# Calculated density and volume per atom of crystals that contain cobalt

This memo covers 17 crystals that contain cobalt. Their density and volume per atom were calculated with SIESTA using WC, and the results are tabulated below. The mean atomic mass is derived from the formula, not from the calculations.

```
crystal        structure  density (g/cm³)  mean atomic mass (u)  volume per atom (Å³)
CoCu2SnS4           Fmm2              4.7                  54.1                  19.0
Fe3CoB4               Pm              7.2                  33.7                   7.8
Al13CdCo2           Amm2              3.7                  36.3                  16.1
Ti4AlCoN2          P-6m2              5.2                  38.2                  12.2
LaCo2Ge2          I4/mmm              8.0                  80.4                  16.7
CoPt3B4               Pm             13.5                  85.9                  10.6
CoGe               P2_13              9.0                  65.8                  12.1
ZrHfCo4Si2Ge2       Amm2              8.5                  70.7                  13.7
LaCo3Si2          P6/mmm              7.3                  62.0                  14.1
AlCo3C             Pm-3m              7.1                  43.2                  10.1
FeCoNiPd            P2/m              9.8                  70.0                  11.9
V2CoRuSi2         Pmn2_1              6.9                  53.0                  12.7
FeCo3             P4/mmm              9.0                  58.2                  10.7
AlCo           CsCl type              6.3                  43.0                  11.4
Co3NiSi4              R3              6.7                  43.5                  10.8
CoCu2Sn          Heusler              9.5                  76.2                  13.3
FeCo                Cmme              8.7                  57.4                  11.0
```

The data suggest that the mean atomic mass is generally higher for crystals with a higher density. Fe3CoB4 and CoCu2SnS4 are an exception: the density of Fe3CoB4 is higher (7.2 g/cm³ against 4.7 g/cm³), but its mean atomic mass of 33.7 u is lower than that of CoCu2SnS4 (54.1 u).

Volume per atom accounts for the difference. At 19.0 Å³, the atoms of CoCu2SnS4 take up more room than those of Fe3CoB4 at 7.8 Å³, so CoCu2SnS4 is less dense even with its heavier atoms. For density, the extremes are CoPt3B4 at 13.5 g/cm³ and Al13CdCo2 at 3.7 g/cm³, the former being the highest and the latter the lowest in the table.